Single layers: ionisation energy, band gap and electron affinity

The calculations cover 14 single layers. They were run with rSCAN in VASP 6.6.1. The table collects the resulting ionisation energy, band gap and electron affinity. Before these calculations, all structures had been relaxed with PBEsol.

| crystal | ionisation energy (eV) | band gap (eV) | electron affinity (eV) |
|---|---|---|---|
| GaIn2Te3 | 5.649 | 1.906 | 3.7 |
| ZnSnI4Br2 | 6.640 | 1.465 | 5.2 |
| WMoSe4 | 5.438 | 1.661 | 3.8 |
| GaIn2Se3 | 6.167 | 2.112 | 4.1 |
| As2Se3 | 5.454 | 1.644 | 3.8 |
| ZnSnBr6 | 7.476 | 2.472 | 5.0 |
| ZnSnI6 | 6.439 | 1.171 | 5.3 |
| Hf3Se2S4 | 6.230 | 1.144 | 5.1 |
| CdAsO3 | 7.699 | 1.654 | 6.0 |
| NbReW2S8 | 5.724 | 1.183 | 4.5 |
| Bi3SbTe6 | 5.415 | 1.146 | 4.3 |
| ZnSnI2Br4 | 6.943 | 1.867 | 5.1 |
| NbReWMoS8 | 5.811 | 1.242 | 4.6 |
| WMoTe4 | 4.952 | 1.275 | 3.7 |

The electron affinity and the ionisation energy tend to go together. A larger electron affinity mostly comes with a higher ionisation energy. Compare ZnSnI6 with ZnSnBr6. The electron affinity of ZnSnI6 is larger, 5.3 eV against 5.0 eV. But the ionisation energy of ZnSnI6 is lower, 6.439 eV against 7.476 eV. The mean electron affinity is 3.9 eV for the 3 crystals that contain tellurium. It is 4.8 eV for the others.